## Density of states near the Fermi level and maximum atomic spin moment computed for crystals of space group P4mm

Below are the density of states near the Fermi level and maximum atomic spin moment of 12 crystals of space group P4mm. The calculations used PBEsol as implemented in VASP.

```
crystal      DOS within 0.2 eV of the Fermi level (states/eV per atom)  max. spin moment of an atom (μB)
CoNiSb2O6                                                          0.5                               0.7
ZrFeBC                                                             0.5                               1.0
Na2Mn2CS                                                           0.6                               1.1
CoPtIrRu                                                           1.2                               1.4
CoAg                                                               1.0                               1.7
Co3Ni3Pt2                                                          1.2                               1.8
Fe3Cu5                                                             0.7                               2.5
Mn3Co3Ni2N2                                                        1.2                               2.5
Mn3In2Ru3C2                                                        0.6                               2.6
MnNi3PdPt3                                                         1.3                               3.2
Mn2Ni3Cu3                                                          0.3                               3.5
MnCdFePb                                                           0.9                               3.5
```

For the 6 entries that contain manganese, the mean maximum atomic spin moment comes to 2.7 μB. The other entries average 1.5 μB. Knowing the maximum atomic spin moment of a crystal in this table tells little about its density of states near the Fermi level.